Using VASP with BEEF-vdW, we calculated the band gap, volume per atom and formation energy for 10 crystals that contain sulfur. The table shows what came out.

```
crystal        structure  band gap (eV)  volume per atom (Å³)  formation energy (eV/atom)
BeS             P4_2/mnm            3.6                 15.23                       −1.06
MgS             P4_2/mnm            3.5                 24.13                       −1.51
Mg2Sc2Te2S3        P-3m1            1.8                 27.35                       −1.26
HfSiS4          I4_1/amd            1.7                 21.12                       −1.04
PbS2              I4/mcm            0.3                 24.77                       −0.40
Cu2HgSiTeSeS2         Cm            0.2                 23.52                       −0.26
PbSeS               Ima2            0.2                 26.70                       −0.36
Ni4WMo3S16            C2            0.0                 16.96                       −0.34
Ga2Fe2S5           P-3m1            0.0                 20.01                       −0.48
VGeS4             I4_1md            0.0                 19.68                       −0.41
```

On the whole, the formation energy goes down as the band gap goes up: where the band gap is larger, the formation energy tends to be lower. Not every pair fits. Cu2HgSiTeSeS2 has a band gap of 0.2 eV and Ga2Fe2S5 one of 0.0 eV, so the band gap of Cu2HgSiTeSeS2 is larger, but the formation energy of Cu2HgSiTeSeS2 is higher: −0.26 eV/atom, compared with −0.48 eV/atom for Ga2Fe2S5.